## Table of band gap, effective hole mass, volume per atom and effective electron mass for crystals that contain phosphorus

Using VASP with SCAN, we computed band gap, effective hole mass, volume per atom and effective electron mass for 7 crystals that contain phosphorus. The values follow.

\begin{tabular}{lrrrr}
\hline
crystal & band gap (eV) & hole mass (mₑ) & volume per atom (Å³) & electron mass (mₑ) \\
\hline
Ga5SbAs2P2 (Imm2) & 0.7 & 0.12 & 22.8 & 0.06 \\
AlIn2SbP2 (Imm2) & 0.6 & 0.15 & 26.5 & 0.09 \\
AlIn4AsP4 (Imm2) & 1.1 & 0.19 & 24.9 & 0.09 \\
Al6Sb3As2P (Cm) & 0.8 & 0.22 & 25.5 & 0.14 \\
Ga2BP3 (P3m1) & 1.1 & 0.25 & 17.2 & 0.38 \\
Al3GaInP5 (R3m) & 1.4 & 0.35 & 21.4 & 0.36 \\
Al2BP3 (P3m1) & 1.3 & 0.35 & 17.5 & 0.35 \\
\hline
\end{tabular}

Values of volume per atom run from 17.2 Å³ (Ga2BP3) up to 26.5 Å³ (AlIn2SbP2). Crystals whose volume per atom is larger tend to have a smaller effective electron mass.

One case against the tendency is Al6Sb3As2P versus Ga5SbAs2P2: volume per atom 25.5 Å³ against 22.8 Å³, but effective electron mass 0.14 mₑ against 0.06 mₑ, so the effective electron mass of Al6Sb3As2P is larger. For the 3 entries that contain antimony, the mean volume per atom comes to 24.9 Å³, compared with 20.2 Å³ for the rest.